## Calculated maximum atomic spin moment and volume per atom of crystals that contain barium

The table below lists the maximum atomic spin moment and volume per atom of 12 crystals that contain barium, as calculated with PBE+U in VASP.

| crystal | structure | max. spin moment of an atom (μB) | volume per atom (Å³) |
|---|---|---|---|
| Ba5CoPb3O12 | Cm | 2.53 | 17.81 |
| Ba5Fe4CO13 | Pm | 4.22 | 14.65 |
| Ba7FePt2O12 | R32 | 3.74 | 16.91 |
| BaEu2SiO5 | I4/mcm | 6.74 | 15.28 |
| Ba3Co2Ge4O14 | C2 | 3.04 | 14.72 |
| BaLaNi3O7 | Cm | 2.05 | 15.05 |
| Ba4NbV6O16 | I-43m | 1.77 | 20.31 |
| Ba2LuMn3O7 | Pmmm | 4.32 | 14.32 |
| Ba4CoMoO8 | Cmmm | 2.71 | 16.05 |
| BaNiBiO4 | Pnma | 2.01 | 17.42 |
| Ba2MnGe2O7 | P-42_1m | 4.58 | 17.25 |
| Ba4GdAs2P2 | Cmce | 6.92 | 32.03 |

The largest volume per atom in the table belongs to Ba4GdAs2P2 (32.03 Å³). The smallest belongs to Ba2LuMn3O7 (14.32 Å³). Within this set of crystals, the maximum atomic spin moment shows no evident dependence on the volume per atom. A close match in volume per atom does not imply a close match in maximum atomic spin moment. The volume per atom of BaEu2SiO5 is 15.28 Å³ and that of BaLaNi3O7 is 15.05 Å³, while the corresponding maximum atomic spin moments are 6.74 μB and 2.05 μB.